Calculated here with r2SCAN in the unnamed plane-wave code: electron affinity and minimum direct gap of 11 films that contain hydrogen, one row per crystal.

| crystal | crystal structure | film | electron affinity (eV) | minimum direct gap (eV) |
|---|---|---|---|---|
| Li2HCl(11-20) | R-3m | 11.6 Å | 1.405 | 4.3 |
| LaH3(110) | Fm-3m | 11.7 Å | 1.643 | 1.2 |
| Si3SnH(100) | – | 13 Å, H-capped, H at the surface | 3.681 | 1.1 |
| NaHO(010) | P2_1/m | 8.4 Å | 1.192 | 3.3 |
| Cs2PtH3F3(110) | Fmm2 | 9.3 Å | 2.766 | 3.0 |
| RbBH4(001) | – | 10 Å, H at the surface | 0.482 | 6.4 |
| Rb3B3H8F4(001) | – | 10 Å, F at the surface | 0.602 | 6.1 |
| CaPbH4(100) | Pmn2_1 | 9.0 Å | 2.055 | 1.5 |
| NaH(110) | rock salt | 6.8 Å | 0.950 | 4.2 |
| Li4HN(110) | I4_1/a | 5.1 Å | 1.418 | 2.0 |
| CdHClO(11-20) | P6_3mc | 5.5 Å | 4.133 | 3.5 |

Range of minimum direct gap: from 1.1 eV for Si3SnH(100) up to 6.4 eV for RbBH4(001). There is a general tendency for a larger electron affinity to come with a smaller minimum direct gap. Compared with LaH3(110), CdHClO(11-20) has a larger electron affinity, 4.133 eV against 1.643 eV, and nevertheless a larger minimum direct gap, 3.5 eV against 1.2 eV. A pair worth recording: Li2HCl(11-20) and Li4HN(110), nearly matched in electron affinity (1.405 eV, 1.418 eV) but clearly apart in minimum direct gap (4.3 eV, 2.0 eV).